**Crystals of space group P4/mmm and their calculated density and elastic constant C13**

The table lists the density and elastic constant C13 of 9 crystals of space group P4/mmm, all calculated with PBEsol in GPAW.

| crystal | density (g/cm³) | C13 (GPa) |
|---|---|---|
| TiNbRu2 | 9.65 | 196 |
| HfRuN2 | 12.02 | 140 |
| YScAl2O6 | 4.84 | 116 |
| TiTaC2 | 10.00 | 110 |
| TiGa | 6.42 | 99 |
| Ba2ZrHfO6 | 7.31 | 83 |
| AlPbS2F | 6.11 | 45 |
| Li6BiAs | 4.12 | 27 |
| CaMgH4 | 1.78 | 20 |

On the whole, the crystals with a higher density are also the ones with a higher elastic constant C13. Ba2ZrHfO6 breaks this: its density is higher than that of YScAl2O6, 7.31 g/cm³ against 4.84 g/cm³, yet its elastic constant C13 is lower, 83 GPa against 116 GPa. The 3 crystals that contain titanium have a mean elastic constant C13 of 135 GPa. For the others it is 72 GPa.